## Calculated c-axis product of resistivity and mean free path, volume per atom and basal-plane Drude plasma energy of crystals of space group I4/mmm

Here are 14 crystals of space group I4/mmm with their c-axis product of resistivity and mean free path, volume per atom and basal-plane Drude plasma energy, all calculated with PBE in VASP.

| crystal | c-axis product of resistivity and mean free path (×10⁻¹⁶ Ω m²) | volume per atom (Å³) | basal-plane Drude plasma energy (eV) |
|---|---|---|---|
| LuNi2Si2 | 7.03 | 14.61 | 4.490 |
| NiCuIr2 | 7.16 | 13.07 | 5.601 |
| LaRu2As2 | 8.71 | 19.20 | 3.163 |
| SrAl4 | 58.40 | 22.36 | 5.001 |
| LaOs2Si2 | 9.71 | 18.04 | 3.439 |
| HfNb2N3 | 37.68 | 11.18 | 9.111 |
| LaNi2Sn2 | 10.05 | 21.22 | 4.066 |
| YAg2 | 17.64 | 21.69 | 4.588 |
| LaPt2B2C | 10.88 | 13.62 | 4.518 |
| BaRh2B2 | 47.11 | 17.65 | 3.206 |
| YNi2P2 | 12.85 | 14.15 | 3.903 |
| LaCu2Si2 | 14.33 | 17.24 | 4.797 |
| MoSi2 | 45.76 | 13.59 | 2.144 |
| LaAu2Si2 | 15.43 | 19.81 | 4.724 |

Sorting by volume per atom does not bring the c-axis product of resistivity and mean free path into any clear order in this set. Compare LaPt2B2C and MoSi2. Their volume per atom is nearly equal, 13.62 Å³ against 13.59 Å³, yet the c-axis product of resistivity and mean free path is 10.88 ×10⁻¹⁶ Ω m² for the one and 45.76 ×10⁻¹⁶ Ω m² for the other. The volume per atom is largest for SrAl4, at 22.36 Å³, and smallest for HfNb2N3, at 11.18 Å³. Keep in mind that PBE tends to give slightly larger volumes than measurements do, and therefore slightly low densities.